**Calculated lattice parameter a and elastic constant C44 for crystals with the half-Heusler structure**

The following 9 crystals with the half-Heusler structure were calculated with PBEsol in VASP, and the table reports their lattice parameter a and elastic constant C44.

```
crystal  a (Å)  C44 (GPa)
NaSrP    6.980      16.06
InNiBi   6.343      22.00
LiHgAs   6.271      29.99
LiHgP    6.063      40.60
VFeSb    5.722      47.68
NiPtSi   5.483      61.64
TiNiSb   5.873      63.20
ScNiP    5.617      78.84
TaIrSi   5.898     111.04
```

A higher elastic constant C44 usually goes with a smaller lattice parameter a in this table. A case that does not fit is the comparison of TaIrSi (elastic constant C44 111.04 GPa, lattice parameter a 5.898 Å) with NiPtSi (elastic constant C44 61.64 GPa, lattice parameter a 5.483 Å), where the higher elastic constant C44 is accompanied by a larger lattice parameter a.